**Crystals that contain indium, elastic constant C11 and mean nearest-neighbour distance from calculation**

The table lists the elastic constant C11 and mean nearest-neighbour distance of 16 crystals that contain indium, calculated with SevenNet-l3i5 in SevenNet 0.13.0.

| crystal | C11 (GPa) | mean nearest-neighbour distance (Å) |
|---|---|---|
| Na2InSn (F-43m) | 19.07 | 3.2839 |
| GaIn2Te2Se (P3m1) | 67.64 | 2.9918 |
| AlInTe2 (R-3m) | 54.71 | 2.9862 |
| In2SbP (R-3m) | 82.85 | 2.8550 |
| Al3InSb3As (R3m) | 70.19 | 2.6505 |
| Ga2In2Sb3P (R3m) | 61.09 | 2.6218 |
| AlInSe3 (P6_3/mmc) | 81.25 | 2.5867 |
| GaInP2 (R3m) | 105.60 | 2.4302 |
| InAgO (P4/mmm) | 51.19 | 2.3279 |
| Lu3GaInN5 (R3m) | 324.20 | 2.3137 |
| Hf3InN4 (Pm-3m) | 469.95 | 2.2931 |
| YScInN3 (I4mm) | 289.69 | 2.2826 |
| LiInO (P4/mmm) | 174.42 | 2.1617 |
| In2O3 (R-3c) | 255.58 | 2.1577 |
| AlIn3O6 (R3) | 294.15 | 2.0158 |
| AlIn2Cu3O6 (P-3m1) | 173.09 | 1.9219 |

A larger mean nearest-neighbour distance is mostly accompanied by a lower elastic constant C11. Compared with InAgO, In2SbP has a larger mean nearest-neighbour distance (2.8550 Å against 2.3279 Å), while its elastic constant C11 is higher (82.85 GPa against 51.19 GPa). Na2InSn has the largest mean nearest-neighbour distance in the table (3.2839 Å), and AlIn2Cu3O6 has the smallest mean nearest-neighbour distance (1.9219 Å).

It is not established by these calculations that all listed crystals can be synthesised, and some of them exist only as models.